## Single layers: energy above the bulk and minimum direct gap

This page collects energy above the bulk and minimum direct gap for 15 single layers. All values come from rev-vdW-DF2 calculations in Quantum ESPRESSO 7.5.

```
crystal     energy above the bulk (J/m²)  minimum direct gap (eV)
MgH2O2                             0.471                     2.99
CdPbO2                             0.323                     2.54
SiC                                0.451                     2.54
Al2InTlBr8                         0.224                     2.38
Hg2MoO4                            0.522                     2.29
WMoO6                              0.304                     2.14
CdH2O2                             0.482                     2.14
AlInTeSe                           0.251                     2.01
Tl3As5O9                           0.815                     1.95
Mo2SeS3                            0.374                     1.67
Bi2Te2Se                           0.359                     1.25
ZnSnTe2                            0.307                     1.16
Mo2Te3S                            0.352                     1.16
ZrSeS2                             0.303                     0.86
Hf3TiS8                            0.328                     0.77
```

At the top of the range for minimum direct gap stands MgH2O2 with 2.99 eV. At the bottom stands Hf3TiS8 with 0.77 eV. Sorting by minimum direct gap does not bring the energy above the bulk values into any clear order.